The unnamed code was used to calculate minimum optical phonon frequency, density, band gap and maximum zone-centre phonon frequency without LO shift at the PBEsol level for 9 crystals of space group P6_3mc that contain nitrogen, and the table reports the values obtained.

| crystal | min. optical phonon at Γ (cm⁻¹) | density (g/cm³) | band gap (eV) | max. phonon at Γ, no LO shift (cm⁻¹) |
|---|---|---|---|---|
| CuGeSN | -179.71 | 3.9 | 0.000 | 1050 |
| CuSiSN | -157.29 | 3.0 | 0.000 | 1262 |
| WMo3N4 | 16.66 | 11.1 | 0.000 | 658 |
| CuCSN | 29.50 | 3.0 | 1.866 | 2167 |
| AlGaInN3 | 54.64 | 5.7 | 0.914 | 773 |
| Al2InN3 | 58.89 | 4.8 | 1.279 | 831 |
| Al2GaN3 | 88.25 | 4.3 | 3.142 | 837 |
| Ga3InN4 | 101.02 | 6.4 | 1.122 | 661 |
| Al2BN3 | 116.35 | 3.3 | 4.231 | 1164 |

- In general, where the minimum optical phonon frequency is higher, the band gap is larger too.
- Compare Ga3InN4 (minimum optical phonon frequency 101.02 cm⁻¹, band gap 1.122 eV) with CuCSN (minimum optical phonon frequency 29.50 cm⁻¹, band gap 1.866 eV). Here the crystal with the higher minimum optical phonon frequency has the smaller band gap.
- The minimum optical phonon frequency falls step by step along CuCSN 29.50 cm⁻¹, CuSiSN -157.29 cm⁻¹, CuGeSN -179.71 cm⁻¹, where only one element changes, each time to the element below it in the same group.
- Mean minimum optical phonon frequency: -102.50 cm⁻¹ for the 3 crystals that contain sulfur, 72.64 cm⁻¹ for the remaining crystals.
- The highest minimum optical phonon frequency in the table belongs to Al2BN3 (116.35 cm⁻¹), the lowest to CuGeSN (-179.71 cm⁻¹).

Measured band gaps are usually larger than those calculated with PBEsol. Phonon frequencies are tabulated in the usual convention, with imaginary frequencies entered as negative numbers. Any negative entry therefore marks the structure as unstable in its present form.